### Table of mean nearest-neighbour distance and formation energy for crystals that contain hafnium

This table reports calculated mean nearest-neighbour distance and formation energy for 14 crystals that contain hafnium. The calculations were made with r2SCAN in VASP. The mean atomic mass is fixed by the formula of each crystal and is therefore not a calculated result.

```
crystal              mean nearest-neighbour distance (Å)  mean atomic mass (u)  formation energy (eV/atom)
Sr3Hf2NbO9 (P4/mmm)                               2.2146                  57.1                     -3.5093
Ca2HfTiO6 (P4/mmm)                                2.1088                  40.3                     -3.4872
ZrHfNb2O8 (Cm)                                    2.0107                  48.6                     -3.2740
MgHfIn2O6 (P-3m1)                                 2.0887                  52.8                     -2.4897
Zr3Hf4TiO4 (Cm)                                   2.2656                  91.6                     -1.9218
Hf3Ti3N4 (R32)                                    2.1501                  73.5                     -1.5987
Hf4Ta2CN5 (P-3m1)                                 2.2192                  96.5                     -1.5591
Zr3HfSe8 (P1)                                     2.6676                  90.3                     -1.4570
ZrHfSe2S2 (C2)                                    2.4308                  82.0                     -1.3534
ZrHf4C5 (Immm)                                    2.3179                  86.5                     -1.1562
Hf4SiC3 (P6_3/mmc)                                2.3323                  97.3                     -1.0628
HfPbSb2S2 (P4mm)                                  2.7025                 115.6                     -0.6082
Hf2TaW2C5 (C2/m)                                  2.1930                  96.6                     -0.5824
ZrHfSi3 (Cc)                                      2.5739                  70.8                     -0.5635
```

Of the crystals in the table, HfPbSb2S2 has the largest mean nearest-neighbour distance (2.7025 Å) and ZrHfNb2O8 the smallest (2.0107 Å). The table shows a general trend of higher formation energies in crystals with larger mean nearest-neighbour distances.

The tendency does not hold for Zr3HfSe8 and Hf2TaW2C5. The mean nearest-neighbour distance is 2.6676 Å for Zr3HfSe8 and 2.1930 Å for Hf2TaW2C5, so it is larger for Zr3HfSe8, whereas the formation energy of Zr3HfSe8 (-1.4570 eV/atom) is lower than that of Hf2TaW2C5 (-0.5824 eV/atom). A similar mean nearest-neighbour distance need not mean a similar formation energy. Sr3Hf2NbO9 and Hf2TaW2C5 have mean nearest-neighbour distances of 2.2146 Å and 2.1930 Å, but formation energies of -3.5093 eV/atom and -0.5824 eV/atom.